Maximum atomic spin moments of crystals that contain oxygen from calculation

The maximum atomic spin moments in this table belong to 8 crystals that contain oxygen and result from calculations with LDA in SIESTA. The crystal structures were relaxed with PBEsol before these calculations. The formula alone fixes the mean atomic mass, so this column does not come from the calculations.

```
crystal,structure,max. spin moment of an atom (μB),mean atomic mass (u)
LiMnPO4,I-4,4.53,22.41
TiNi4GeO8,F-43m,1.49,34.52
BaCaRu2O6,P4/mmm,0.64,47.55
Zn2Cu3O5,R-3m,0.00,40.14
Ni3O,P6_322,0.10,48.02
LiVMnO4,Cmcm,4.24,25.26
HfTi2VO8,P2/m,0.92,37.76
Hf4Cu3SnO12,Im-3,0.54,60.76
```

In general, a larger maximum atomic spin moment goes with a lower mean atomic mass in this table. Hf4Cu3SnO12 does not fit this tendency: its maximum atomic spin moment is larger than that of Zn2Cu3O5 (0.54 μB against 0.00 μB), yet its mean atomic mass is higher, 60.76 u against 40.14 u. LiMnPO4 has the largest maximum atomic spin moment in the table, 4.53 μB, and Zn2Cu3O5 has the smallest, 0.00 μB.